### Table of Fermi velocity, Young's modulus, elastic constant C44 and elastic constant C12 for crystals that contain vanadium

Using GPAW 26.7.0 with LDA, I obtained the Fermi velocity, Young's modulus, elastic constant C44 and elastic constant C12 of 7 crystals that contain vanadium, listed in the table below.

| crystal | structure | mean Fermi velocity (×10⁵ m/s) | Young's modulus (GPa) | C44 (GPa) | C12 (GPa) |
|---|---|---|---|---|---|
| VRh3 | Cu3Au type | 4.91 | 457.8 | 227.35 | 214.69 |
| VSiGe | I4mm | 4.91 | 313.2 | 182.86 | 153.55 |
| VC | rock salt | 4.87 | 569.5 | 200.14 | 147.96 |
| VIr | P4/mmm | 4.65 | 370.3 | 173.42 | 131.34 |
| VPd | P4/mmm | 3.94 | 295.0 | 145.42 | 83.50 |
| VFe | CsCl type | 2.63 | 150.7 | 75.30 | 242.69 |
| VO2 | fluorite | 1.51 | 317.9 | 69.85 | 139.41 |

Crystals with a higher elastic constant C44 tend to have a higher Fermi velocity as well, although the trend is not without exceptions. For VC and VSiGe, the trend is reversed: VC has the higher elastic constant C44 of the two (200.14 GPa and 182.86 GPa), but the Fermi velocity of VC (4.87 ×10⁵ m/s) is lower than that of VSiGe (4.91 ×10⁵ m/s).